The table lists the formation energy and band gap of 12 crystals that contain strontium, calculated with PBE in Quantum ESPRESSO. Unlike the other columns, the mean atomic mass follows directly from the formula.

| crystal | mean atomic mass (u) | formation energy (eV/atom) | band gap (eV) |
|---|---|---|---|
| Sr4Hf4Pb4BiAs (P1) | 155.51 | -0.32 | 0.0 |
| SrCdGeTe4 (P-42m) | 111.87 | -0.61 | 0.0 |
| Sr2NiCu3As4 (C222) | 72.43 | -0.54 | 0.0 |
| SrPbO3 (I4/mcm) | 68.56 | -1.68 | 0.2 |
| BaSrHf2O6 (Fm-3m) | 67.79 | -3.35 | 3.7 |
| Ba3SrIn4O10 (P1) | 62.16 | -2.06 | 0.9 |
| KSrHfBiO6 (F-43m) | 61.02 | -2.22 | 1.3 |
| BaSrZrHfO6 (F-43m) | 59.07 | -3.31 | 3.5 |
| Sr2TaSnO6 (P4/mmm) | 57.09 | -2.50 | 0.0 |
| Ba2SrZr3O9 (P4/mmm) | 52.00 | -3.24 | 3.2 |
| Sr2VMnO6 (P4/mmm) | 37.71 | -2.53 | 0.0 |
| SrVO3 (cubic perovskite) | 37.31 | -2.75 | 0.0 |

Of all entries, Sr4Hf4Pb4BiAs shows the highest formation energy (-0.32 eV/atom) and BaSrHf2O6 the lowest formation energy (-3.35 eV/atom). In most cases, the mean atomic mass is higher where the formation energy is higher. Compare Sr2TaSnO6 and BaSrHf2O6: formation energy -2.50 eV/atom against -3.35 eV/atom, mean atomic mass 57.09 u against 67.79 u. Despite the higher formation energy, Sr2TaSnO6 has the lower mean atomic mass. Mean formation energy: -2.63 eV/atom for the 9 crystals that contain oxygen, -0.49 eV/atom for the rest.